# Density of states near the Fermi level and work function computed for films that contain indium

This table contains calculated values of density of states near the Fermi level and work function for 6 films that contain indium. The calculations used PBEsol and were carried out in CP2K. Atomic positions and cell parameters were taken from a preceding r2SCAN relaxation.

| crystal | crystal structure | film | DOS within 0.2 eV of the Fermi level (states/eV per atom) | work function (eV) |
|---|---|---|---|---|
| LaInO(100) | P4/nmm | 10.1 Å | 0.2 | 2.3 |
| La2InNi2(100) | P4/mbm | 7.5 Å | 0.7 | 2.6 |
| Ti3In3Ir2(10-10) | P-62m | 12.6 Å | 0.6 | 4.3 |
| Ta4InTe4Se4(001) | F-43m | 11.0 Å | 0.4 | 4.7 |
| InPt3(111) | Cu3Au type | 9.2 Å | 1.0 | 5.0 |
| InAuO2(10-10) | R-3m | 3.8 Å | 0.9 | 5.7 |

On the whole, work function follows density of states near the Fermi level. Entries with a higher density of states near the Fermi level mostly show a larger work function. Compare La2InNi2(100) (density of states near the Fermi level 0.7 states/eV per atom, work function 2.6 eV) with Ta4InTe4Se4(001) (density of states near the Fermi level 0.4 states/eV per atom, work function 4.7 eV). Here the crystal with the higher density of states near the Fermi level has the smaller work function. Density of states near the Fermi level ranges from 0.2 states/eV per atom for LaInO(100) to 1.0 states/eV per atom for InPt3(111).